For 10 crystals that contain nickel, maximum atomic spin moment and formation energy were calculated with PBEsol using VASP. The results are given below.

| crystal | max. spin moment of an atom (μB) | formation energy (eV/atom) |
|---|---|---|
| GdCo4Ni (Cmmm) | 6.672 | -0.11 |
| FeCoNiPt (P4/mmm) | 2.830 | -0.07 |
| Ni3Pt2 (C2/m) | 0.672 | -0.07 |
| Fe3Co4Ni5 (Pmm2) | 2.739 | -0.04 |
| SrNi5 (P6/mmm) | 0.466 | 0.01 |
| Fe3Ni2 (Fmmm) | 2.414 | 0.02 |
| CoNiCu (P3m1) | 1.583 | 0.06 |
| Mn2Fe2CoNi (P4mm) | 3.043 | 0.12 |
| FeCoNi2 (Heusler) | 2.702 | 0.14 |
| CoNiPt4Ru2 (R-3m) | 1.716 | 0.29 |

In this table, formation energy and maximum atomic spin moment appear unrelated. Separating the 7 crystals that contain cobalt from the others gives mean maximum atomic spin moments of 3.041 μB and 1.184 μB, respectively.